**Lattice parameter a and melting point of crystals with the zinc-blende structure**

We calculated the lattice parameter a and melting point of 13 crystals with the zinc-blende structure with r2SCAN in VASP 6.6.1. The table gives the values. A machine-learned potential gave a first melting point, which was then corrected to r2SCAN.

| crystal | a (Å) | melting point (K) |
|---|---|---|
| AlP | 5.47 | 2243.6 |
| BeTe | 5.66 | 1666.8 |
| ZnSe | 5.66 | 1603.8 |
| GaAs | 5.67 | 1524.1 |
| CdS | 5.88 | 1514.8 |
| MgTe | 6.46 | 1486.0 |
| AlSb | 6.18 | 1394.2 |
| InP | 5.90 | 1345.9 |
| CdTe | 6.56 | 1274.8 |
| InSb | 6.56 | 948.0 |
| HgTe | 6.58 | 805.5 |
| HgS | 5.94 | 787.7 |
| GaBi | 6.35 | 602.6 |

Crystals with a higher melting point mostly had a smaller lattice parameter a. The tendency did not hold for MgTe and HgS. Although the melting point of MgTe was higher (1486.0 K, compared with 787.7 K), its lattice parameter a came out larger (6.46 Å, compared with 5.94 Å).